### Crystals that contain magnesium and their density, formation energy, volume per atom and band gap

So what we're looking at is density, formation energy, volume per atom and band gap for 15 crystals that contain magnesium, all calculated with PBE in VASP.

```
crystal	density (g/cm³)	formation energy (eV/atom)	volume per atom (Å³)	band gap (eV)
Mg14AlCd (P-6m2)	2.248	-0.015	22.14	0.00
MgCd3 (P-6m2)	6.702	-0.027	22.40	0.00
MgSiSb2 (I-42d)	3.963	-0.042	30.99	0.80
CaMg (Cmmm)	1.700	-0.055	31.44	0.00
Mg2Cd2HgTe5 (P3m1)	5.171	-0.557	35.71	0.32
Mg4ZnHg3Te6Se2 (Cm)	5.339	-0.592	32.81	0.62
MgBe2Pb2S5 (C2/m)	4.160	-0.675	24.63	0.49
Mg3PbTe2Se2 (R3m)	5.561	-0.850	25.88	0.64
Mg2Cd2SeS3 (Cmmm)	4.609	-0.901	20.20	0.00
Mg6ZnGeSe8 (C2/m)	4.526	-0.991	20.99	0.64
Mg3AlBS6 (Pmn2_1)	2.309	-1.091	19.81	2.51
KMgZn3AsO3 (Amm2)	4.069	-1.120	17.34	0.44
MgAl4CdO8 (F-43m)	4.277	-2.699	10.33	3.50
Mg2ZrHfO6 (I4/m)	5.483	-2.833	12.55	2.03
SrMgF4 (P4/mmm)	3.848	-3.554	13.52	5.63
```

Among these crystals, MgCd3 has the highest density, 6.702 g/cm³, while CaMg has the lowest, 1.700 g/cm³. For volume per atom and density, there's no clear pattern across the table. Density is the mean atomic mass divided by the volume per atom. With the mass in u and the volume in Å³, multiplying by 1.6605 gives g/cm³. Averaged over the 3 crystals that contain aluminium, the density is 2.945 g/cm³, while the others come to 4.594 g/cm³. So two crystals can match in volume per atom and still differ in density: Mg14AlCd and MgCd3 have 22.14 Å³ and 22.40 Å³, but 2.248 g/cm³ and 6.702 g/cm³.